### Crystals that contain iron and their calculated Young's modulus, mean nearest-neighbour distance and Poisson's ratio

This table holds calculated values of the Young's modulus, mean nearest-neighbour distance and Poisson's ratio for 16 crystals that contain iron, obtained with MEAM in LAMMPS 22 Jul 2025.

```
crystal      structure  Young's modulus (GPa)  mean nearest-neighbour distance (Å)  Poisson's ratio
MnFeNi2           Pmmm                 183.43                               2.5268            0.324
MnFeNi2          I-4m2                 163.08                               2.5254            0.338
Fe2Co3Ni3         Pmmm                 238.84                               2.5026            0.307
MnFeCoNi2           Pc                 183.15                               2.5016            0.331
MnFeCoNi2           Pm                 181.13                               2.5015            0.332
MnFe2Ni5          C222                 192.49                               2.4999            0.316
Mn2FeCo2Ni7         Pm                 204.47                               2.4998            0.316
MnFe4Co6Ni5       Fmmm                 212.73                               2.4981            0.323
Fe2CoNi2          P4/m                 205.42                               2.4950            0.324
FeCo2Ni2        I4/mmm                 225.59                               2.4895            0.328
Fe4CoNi3          P4mm                 159.65                               2.4851            0.353
MnFeNi6           Pmm2                 196.35                               2.4812            0.317
MnFe2             Fmmm                 193.14                               2.4800            0.301
Mn3Fe9Co4         Pmmm                 203.07                               2.4753            0.318
MnFe2Co           Imma                 188.44                               2.4710            0.331
MnFe2Co           P4mm                 172.42                               2.4481            0.338
```

We find no clear connection between the mean nearest-neighbour distance and the Poisson's ratio of these crystals. MnFeNi2 (Pmmm) has the largest mean nearest-neighbour distance in the table, 2.5268 Å, and MnFe2Co (P4mm) has the smallest, 2.4481 Å.